Films that contain sulfur, calculated band gap, work function and surface energy

This record gives calculated band gap, work function and surface energy for 10 films that contain sulfur. The calculations were run in Quantum ESPRESSO 7.5 with PBE.

```
crystal         crystal structure   film  band gap (eV)  work function (eV)  surface energy (J/m²)
Mn2TeS(11-20)                 R3m  6.3 Å            0.0               4.956                    0.3
TaS(11-20)                WC type  4.9 Å            0.0               3.683                    0.9
BaNiS2(100)                P4/nmm  6.6 Å            0.0               3.935                    0.6
CuSeS(100)                 Pca2_1  9.0 Å            0.0               5.110                    0.2
CuS2(100)                    Pnnm  4.7 Å            0.0               5.215                    0.4
Ni2SeS(11-20)               P-6m2  7.1 Å            0.0               4.837                    0.2
Pb3SeS2(11-20)              P-3m1  6.4 Å            0.0               4.273                    0.5
MoSO(110)            half-Heusler  9.8 Å            0.0               4.521                    0.0
ZrCS(010)                    C2/m  5.4 Å            0.0               3.768                    1.2
NaCrSeS(11-20)                R3m  3.7 Å            0.0               4.026                    0.4
```

ZrCS(010) came out with the highest surface energy, 1.2 J/m². At the other end, MoSO(110) gave 0.0 J/m². As a rule, where the surface energy was higher, the work function was smaller. CuS2(100) and MoSO(110) went against this trend. CuS2(100) had the higher surface energy of the two (0.4 J/m² against 0.0 J/m²), yet its work function was larger: 5.215 eV against 4.521 eV.